Crystals that contain germanium: bulk modulus and longitudinal speed of sound

For 8 crystals that contain germanium, the following table gives the bulk modulus and longitudinal speed of sound as calculated with PBEsol in the unnamed plane-wave code.

```
crystal      structure  bulk modulus (GPa)  longitudinal speed of sound (km/s)
Si2GeSn3N8          Cm              215.47                               7.647
SiGe2Sn3N8          Cm              203.50                               7.381
Ge3Sn3N8          Imm2              195.76                               7.072
Ti3NbSi2Ge2       Pmmm              141.24                               5.834
Ti3WSi2Ge2        Pmmm              154.48                               5.657
Ti3TaSi2Ge2       Pmmm              144.48                               5.527
Pd6SiGe2         P-62m              187.75                               5.008
Pt6SiGe2         P-62m              217.85                               4.096
```

The table shows no clear relation between the longitudinal speed of sound and the bulk modulus. The mean bulk modulus is 146.73 GPa among the 3 crystals that contain titanium and 204.07 GPa among the others. The bulk modulus ranges from 141.24 GPa for Ti3NbSi2Ge2 to 217.85 GPa for Pt6SiGe2.